Computed density of states near the Fermi level and distance to the site's neighbours for a set of point defects in crystals that contain ruthenium

For 14 point defects in crystals that contain ruthenium, the density of states near the Fermi level and distance to the site's neighbours were calculated with PBE in VASP 6.6.1. The results follow.

| crystal | crystal structure | defect | DOS within 0.4 eV of the Fermi level (states/eV per atom) | mean distance to neighbours (Å) |
|---|---|---|---|---|
| LiIn2Ru | Heusler | Ag-doped, cell of 32 atoms | 0.508 | 2.8033 |
| Al3Ru2 | I4/mmm | 16.7% Ga | 0.361 | 2.7953 |
| RhRu4 | P6_3/mmc | 25% Pt | 0.981 | 2.7572 |
| CuRu3 | P-6m2 | 25% Ag | 0.786 | 2.7405 |
| Ru | hcp | Pt-doped, cell of 36 atoms | 0.829 | 2.7201 |
| Al2NiRu | P4/mmm | Co-doped, cell of 32 atoms | 0.356 | 2.7004 |
| TaNbRu2 | P4/mmm | W-doped, cell of 32 atoms | 0.868 | 2.6668 |
| TaCo2Ru | P4/mmm | 12.5% Pd | 1.084 | 2.6620 |
| AlRu | CsCl type | 6.25% Nb | 0.706 | 2.6417 |
| FeNi4Ru3 | R-3m | 6.25% Co | 1.419 | 2.5792 |
| LiCrRu2 | Heusler | Mn-doped, cell of 32 atoms | 0.776 | 2.5485 |
| LaRu2Si2 | I4/mmm | Au-doped, cell of 25 atoms | 0.475 | 2.5359 |
| GdRu2Si2 | I4/mmm | 10% Au | 0.504 | 2.5239 |
| HfIrRu2O8 | P2/m | 6.25% N | 0.563 | 1.9296 |

Sorting by density of states near the Fermi level gives no consistent order in distance to the site's neighbours.